# Crystals of space group Pmm2: Debye temperature and density

For 11 crystals of space group Pmm2, the table gives the Debye temperature and density, as calculated with Stillinger-Weber in LAMMPS.

```json
[
  {"crystal": "Hg4TeSeS2", "elastic Debye temperature (K)": 170.0, "density (g/cm³)": 8.01},
  {"crystal": "ZnHgTeSe", "elastic Debye temperature (K)": 188.3, "density (g/cm³)": 7.00},
  {"crystal": "Zn2Hg2Te3S", "elastic Debye temperature (K)": 181.6, "density (g/cm³)": 6.91},
  {"crystal": "CdHgTeS", "elastic Debye temperature (K)": 191.8, "density (g/cm³)": 6.75},
  {"crystal": "Cd3HgTe2Se2", "elastic Debye temperature (K)": 196.3, "density (g/cm³)": 6.42},
  {"crystal": "Zn3HgTe3S", "elastic Debye temperature (K)": 205.7, "density (g/cm³)": 6.16},
  {"crystal": "Cd4Te3Se", "elastic Debye temperature (K)": 201.8, "density (g/cm³)": 5.86},
  {"crystal": "ZnCdTeSe", "elastic Debye temperature (K)": 232.9, "density (g/cm³)": 5.70},
  {"crystal": "Cd4Te2SeS", "elastic Debye temperature (K)": 225.7, "density (g/cm³)": 5.66},
  {"crystal": "Zn2Cd2Te2SeS", "elastic Debye temperature (K)": 247.2, "density (g/cm³)": 5.51},
  {"crystal": "Cd4TeSeS2", "elastic Debye temperature (K)": 262.7, "density (g/cm³)": 5.41}
]
```

Density: maximum 8.01 g/cm³ (Hg4TeSeS2), minimum 5.41 g/cm³ (Cd4TeSeS2). In most cases, the crystal with the higher Debye temperature has the lower density. This does not hold for ZnHgTeSe and Zn2Hg2Te3S. The Debye temperature of ZnHgTeSe, 188.3 K, exceeds the 181.6 K of Zn2Hg2Te3S, but the density of ZnHgTeSe is higher: 7.00 g/cm³ against 6.91 g/cm³.